Calculated values, LDA in VASP: band gaps for 9 crystals that contain lanthanum, one row per crystal. The crystal structures had been relaxed with HSE06 before these calculations. The mean atomic mass is fixed by the formula, so it is not part of the calculated results.

| crystal | mean atomic mass (u) | band gap (eV) |
|---|---|---|
| LaLuGa2O6 (R32) | 54.9 | 3.72 |
| LaGaO3 (R-3c) | 51.3 | 3.64 |
| LaLuAl2O6 (P-3m1) | 46.4 | 3.25 |
| Ba2LaNbO6 (C2/m) | 60.2 | 3.08 |
| LaTaO4 (Pbca) | 64.0 | 2.55 |
| LaGa2Ag3O6 (C2/m) | 58.2 | 1.03 |
| LaZnPO (P4/nmm) | 62.8 | 0.51 |
| Ba2LaRuO6 (P-1) | 61.1 | 0.00 |
| La2NiSe4 (I4/mmm) | 93.2 | 0.00 |

Similar mean atomic mass, different band gap: LaTaO4 has 64.0 u and 2.55 eV, LaZnPO has 62.8 u and 0.51 eV. I see a tendency for the band gap to be smaller where the mean atomic mass is higher. Compare LaLuGa2O6 and LaLuAl2O6. The mean atomic mass of LaLuGa2O6 is higher (54.9 u against 46.4 u), and still its band gap is larger (3.72 eV against 3.25 eV).